### Results for crystals of space group P2_12_12_1 that contain oxygen, volume per atom and lattice parameter b

All 11 crystals of space group P2_12_12_1 that contain oxygen in the table were run through VASP 6.6.1 with PBE+U to obtain their volume per atom and lattice parameter b.

```
crystal	volume per atom (Å³)	b (Å)
RbKCoO2	20.6	6.98
NaNiGeO4	15.0	7.45
Mn2GeO4	12.7	6.37
Na2MnNiO3	13.6	6.32
CaInNiO4	13.6	6.58
KFeAsO4	16.7	8.58
NaCo2AuO3	14.1	6.39
RbKFeO2	24.6	7.03
K2MnNiO3	16.2	6.56
Li2MnNiO3	10.8	6.00
SrMnPbO4	16.3	7.30
```

Crystals with a larger volume per atom tend to have a larger lattice parameter b as well, though not in every case. An exception is RbKCoO2 against NaNiGeO4. Its volume per atom is larger (20.6 Å³ against 15.0 Å³), yet its lattice parameter b is smaller (6.98 Å against 7.45 Å). Mean volume per atom: 19.5 Å³ for the 4 crystals that contain potassium, 13.7 Å³ for all others.